The table covers 10 crystals that contain aluminium. Its columns give the effective hole mass, density and volume per atom, computed with PBE+D3(BJ) in GPAW.

| crystal | hole mass (mₑ) | density (g/cm³) | volume per atom (Å³) |
|---|---|---|---|
| AlCl3 (C2/m) | 1.538 | 2.5 | 22.106 |
| Al2Ga5InS8 (P3m1) | 0.566 | 3.6 | 22.149 |
| Al4GaAs5 (Imm2) | 0.211 | 4.0 | 22.890 |
| Al3GaIn4Se4S4 (Pm) | 0.329 | 4.3 | 25.229 |
| Al3Ga3Sb3As2P (P31m) | 0.152 | 4.6 | 25.234 |
| Al2AsPSe4S4 (P2) | 0.895 | 3.3 | 25.312 |
| Al2SbAs (Pmn2_1) | 0.338 | 4.0 | 25.724 |
| Al5Ga2InTe3Se5 (Pm) | 0.288 | 4.4 | 27.314 |
| AlIn3Se4 (P3m1) | 0.213 | 5.1 | 27.919 |
| Al2GaIn9Se12 (P31m) | 0.186 | 5.2 | 27.969 |

The effective hole mass ranges from 0.152 mₑ for Al3Ga3Sb3As2P to 1.538 mₑ for AlCl3. Compare the density with the effective hole mass. In most cases the crystal whose density is higher has the smaller effective hole mass. Compare Al5Ga2InTe3Se5 and Al4GaAs5. Al5Ga2InTe3Se5 has the higher density, 4.4 g/cm³ against 4.0 g/cm³. But its effective hole mass, 0.288 mₑ, is larger than the 0.211 mₑ of Al4GaAs5.